# Data set: maximum zone-centre phonon frequency without LO shift and minimum optical phonon frequency of crystals of space group P4/mmm

The table below covers 11 crystals of space group P4/mmm and gives the maximum zone-centre phonon frequency without LO shift and minimum optical phonon frequency of each. MACE-MPA-0 calculations in MACE 0.3.16 supply every value.

| crystal | max. phonon at Γ, no LO shift (cm⁻¹) | min. optical phonon at Γ (cm⁻¹) |
|---|---|---|
| MgZr2PbO6 | 811.8 | -213 |
| Co2NiRu | 210.9 | 147 |
| ZrTiCd2O6 | 770.0 | -224 |
| Ba2CaHf3O9 | 829.2 | -131 |
| BaGeSO2 | 308.0 | -296 |
| Ba2SrBiP | 178.6 | 34 |
| HgPd | 141.2 | 111 |
| Ca2Ir2O5 | 884.2 | -260 |
| SrAl2PbO6 | 575.9 | -70 |
| TaCo2Ir | 211.8 | 103 |
| GaCo6PdN2 | 497.8 | 75 |

At 147 cm⁻¹, the minimum optical phonon frequency of Co2NiRu is the highest in the table. BaGeSO2 sits at the other end with -296 cm⁻¹. The maximum zone-centre phonon frequency without LO shift and the minimum optical phonon frequency tend to move in opposite directions: a higher maximum zone-centre phonon frequency without LO shift usually comes with a lower minimum optical phonon frequency. Compare Ba2CaHf3O9 with BaGeSO2: Ba2CaHf3O9 has a higher maximum zone-centre phonon frequency without LO shift (829.2 cm⁻¹ against 308.0 cm⁻¹), and still its minimum optical phonon frequency is higher (-131 cm⁻¹ against -296 cm⁻¹). A further exception involves TaCo2Ir and Ba2SrBiP. TaCo2Ir has the higher maximum zone-centre phonon frequency without LO shift (211.8 cm⁻¹ against 178.6 cm⁻¹), but its minimum optical phonon frequency is higher (103 cm⁻¹ against 34 cm⁻¹). For the 6 crystals that contain oxygen, the minimum optical phonon frequency averages -199 cm⁻¹, compared with 94 cm⁻¹ for the rest. When the phonon table shows a negative frequency, the calculation has found an imaginary mode, so the structure is not stable in its present form.